The table gives densities for 10 crystals of three elements, calculated with PBE in VASP. Mean atomic mass is not a calculated result. It follows from the formula.

\begin{tabular}{lrrr}
\hline
crystal & structure & density (g/cm³) & mean atomic mass (u) \\
\hline
GaBBi2 & P-4m2 & 7.65 & 124.62 \\
HfGa2As2 & P-6m2 & 7.20 & 93.56 \\
SiTe4H & R-3m & 6.35 & 89.92 \\
La2LuN3 & Cmmm & 6.69 & 82.47 \\
Zn2CdSe3 & P-4m2 & 5.67 & 80.01 \\
Zr2VSe3 & I4/mmm & 5.66 & 78.38 \\
WGeCl3 & cubic perovskite & 4.89 & 72.56 \\
TlSnH3 & cubic perovskite & 7.21 & 65.22 \\
ZnBe2Se3 & P1 & 4.57 & 53.39 \\
Ga2SeS3 & C2/m & 4.11 & 52.43 \\
\hline
\end{tabular}

The density and the mean atomic mass broadly rise together in this table. TlSnH3 goes against this. Its density is higher than that of SiTe4H (7.21 g/cm³ against 6.35 g/cm³), yet its mean atomic mass is lower (65.22 u against 89.92 u). More room per atom makes SiTe4H less dense than TlSnH3: 23.51 Å³, compared with 15.02 Å³. That outweighs the greater mean atomic mass of SiTe4H, since density is mean atomic mass divided by volume per atom. Mean density: 5.00 g/cm³ for the 4 crystals that contain selenium, 6.67 g/cm³ for the rest. The lowest density is that of Ga2SeS3, 4.11 g/cm³. The highest is that of GaBBi2, 7.65 g/cm³.